# Computed electron affinity, band gap and mean nearest-neighbour distance of selected films with (010) faces

The electron affinity, band gap and mean nearest-neighbour distance of 13 films with (010) faces are given in the table below. None of these values is measured: each was calculated with PBEsol in VASP.

```
crystal          crystal structure    film  electron affinity (eV)  band gap (eV)  mean nearest-neighbour distance (Å)
Al4GaSb5(010)                 Imm2  10.9 Å                   4.338          0.430                               2.6549
Al4Sb3As(010)                   Cm   8.6 Å                   4.275          0.723                               2.5572
In4SbAsP2(010)                  Cm  10.7 Å                   4.127          0.767                               2.5798
SnS(010)                      Pnma   8.1 Å                   4.064          1.072                               2.5552
Al3InBi3As(010)                 Cm   8.9 Å                   3.959          0.603                               2.6299
GaAlN2(010)                     Cm   4.7 Å                   3.881          1.649                               1.8425
Ga3AlN4(010)                    Cm   7.9 Å                   3.879          1.942                               1.8742
Al3InN4(010)                    Cm   8.0 Å                   3.860          1.633                               1.8795
Al2Ga3AsP4(010)                 Cm   3.9 Å                   3.825          1.843                               2.3022
MgZn2CdS4(010)                  Cm   9.8 Å                   3.760          2.409                               2.3303
CaCd2C3N6(010)                C2/m  16.0 Å                   2.736          2.550                               1.5073
ZrO2(010)                     Pnma   6.0 Å                   2.566          4.844                               1.9557
NaSc2AgO4(010)                C2/m   4.8 Å                   2.290          1.595                               2.0792
```

The electron affinity ranges from 2.290 eV for NaSc2AgO4(010) up to 4.338 eV for Al4GaSb5(010). On the whole, crystals with a larger band gap have a smaller electron affinity, although the pattern is not perfect. One exception concerns Ga3AlN4(010) and NaSc2AgO4(010). The band gap is larger for Ga3AlN4(010) (1.942 eV) than for NaSc2AgO4(010) (1.595 eV), while the electron affinity of Ga3AlN4(010), at 3.879 eV, is larger than that of NaSc2AgO4(010), at 2.290 eV. Averaged over the 3 crystals that contain antimony, the electron affinity is 4.247 eV, compared with 3.482 eV for the rest.